# Crystals of space group I4/mmm: mean nearest-neighbour distance, formation energy and density

Each of the 8 crystals of space group I4/mmm in the table was calculated with PBE in Quantum ESPRESSO, and the columns give the mean nearest-neighbour distance, formation energy and density that came out.

| crystal | mean nearest-neighbour distance (Å) | formation energy (eV/atom) | density (g/cm³) |
|---|---|---|---|
| MnAl4Pt | 2.54 | -0.451 | 5.9 |
| CaFe2As2 | 2.48 | -0.499 | 6.0 |
| SrLi2Ta2O7 | 2.05 | -2.807 | 6.5 |
| Nb2V3C5 | 2.10 | -0.481 | 6.6 |
| LaFe2Ge2 | 2.53 | -0.430 | 7.6 |
| Pb4P | 3.20 | 0.098 | 9.9 |
| Cu2Pb | 2.67 | 0.268 | 10.3 |
| ZnGa2Ir2 | 2.59 | -0.108 | 12.3 |

A higher formation energy is usually found in the crystals with a higher density, although not in every case. Compare SrLi2Ta2O7 with MnAl4Pt. Although SrLi2Ta2O7 has a higher density (6.5 g/cm³ versus 5.9 g/cm³), its formation energy is lower (-2.807 eV/atom versus -0.451 eV/atom). The density of SrLi2Ta2O7 (6.5 g/cm³) is very close to that of Nb2V3C5 (6.6 g/cm³), while the formation energy is clearly different: -2.807 eV/atom for SrLi2Ta2O7 and -0.481 eV/atom for Nb2V3C5.